### Maximum zone-centre phonon frequency without LO shift, Young's modulus and lattice parameter a of crystals of space group P6_3mc that contain nitrogen

Below are the maximum zone-centre phonon frequency without LO shift, Young's modulus and lattice parameter a of 6 crystals of space group P6_3mc that contain nitrogen, all calculated in VASP 6.6.1 at the PBEsol level.

```
crystal  max. phonon at Γ, no LO shift (cm⁻¹)  Young's modulus (GPa)   a (Å)
LiCSN                                    2219                   13.6  4.1659
CuSeCN                                   2181                   40.4  3.9898
CuTeCN                                   2168                   38.5  4.2714
LiFeN                                     750                  122.0  2.9342
LiRuN                                     655                   94.8  3.1635
NaSnN                                     522                   85.7  3.3207
```

At the extremes of maximum zone-centre phonon frequency without LO shift stand LiCSN with 2219 cm⁻¹ and NaSnN with 522 cm⁻¹. Where the maximum zone-centre phonon frequency without LO shift is higher, the Young's modulus tends to be lower. Compare LiFeN and NaSnN: the maximum zone-centre phonon frequency without LO shift is 750 cm⁻¹ against 522 cm⁻¹, so higher for LiFeN, but the Young's modulus of LiFeN, 122.0 GPa, is higher than the 85.7 GPa of NaSnN. The 3 crystals that contain carbon average 2189 cm⁻¹ in maximum zone-centre phonon frequency without LO shift, the others 642 cm⁻¹.